## The density of states near the Fermi level and density of crystals that contain tantalum

The table below lists the density of states near the Fermi level and density of 7 crystals that contain tantalum. I calculated all values with LAK in VASP.

```
crystal,structure,DOS within 0.2 eV of the Fermi level (states/eV per atom),density (g/cm³)
TaB2,I4_1/amd,0.3,12.07
BaTaO3,cubic perovskite,0.3,8.56
NaSrTa2O6,Cmmm,0.2,7.33
KTaS3,cubic perovskite,0.2,4.54
Ta3MoN4,P-6m2,0.4,13.21
Ta3Mo,Fm-3m,1.1,14.60
TaW3,Cmmm,0.4,18.19
```

- Crystals with a higher density of states near the Fermi level mostly turn out to have a higher density as well.
- Ta3Mo and TaW3 break the pattern. With 1.1 states/eV per atom, Ta3Mo has the higher density of states near the Fermi level (against 0.4 states/eV per atom for TaW3), while its density of 14.60 g/cm³ is lower than the 18.19 g/cm³ of TaW3.
- The densities range from 4.54 g/cm³ for KTaS3 up to 18.19 g/cm³ for TaW3.